For 6 crystals that contain zirconium, we calculated transverse speed of sound and formation energy with SevenNet-l3i5 as implemented in SevenNet, and the results are collected below. The mean atomic mass in the table is not a calculated result: it follows directly from the chemical formula.

| crystal | structure | mean atomic mass (u) | transverse speed of sound (km/s) | formation energy (eV/atom) |
|---|---|---|---|---|
| ZrGeO4 | Pc | 37.98 | 3.768 | −2.442 |
| Zr4TiO10 | R-3m | 38.18 | 3.850 | −3.165 |
| ZrO2 | I4_1/amd | 41.07 | 2.831 | −3.334 |
| ZrHf2SnS8 | R3m | 68.62 | 2.087 | −1.042 |
| ZrVWC2 | R3m | 70.01 | 3.185 | −0.402 |
| ZrTiW2Si4 | Pmm2 | 77.39 | 2.386 | −0.316 |

The transverse speed of sound runs from 2.087 km/s for ZrHf2SnS8 up to 3.850 km/s for Zr4TiO10. As a rule, crystals with a higher mean atomic mass here have a lower transverse speed of sound, though not every pair follows it. The tendency does not hold for Zr4TiO10 and ZrGeO4. The mean atomic mass is 38.18 u for Zr4TiO10 and 37.98 u for ZrGeO4, while the transverse speed of sound is 3.850 km/s and 3.768 km/s respectively, so the transverse speed of sound of Zr4TiO10 is higher. If we split the table, the 3 crystals that contain oxygen average 3.483 km/s in transverse speed of sound, the remaining ones 2.553 km/s.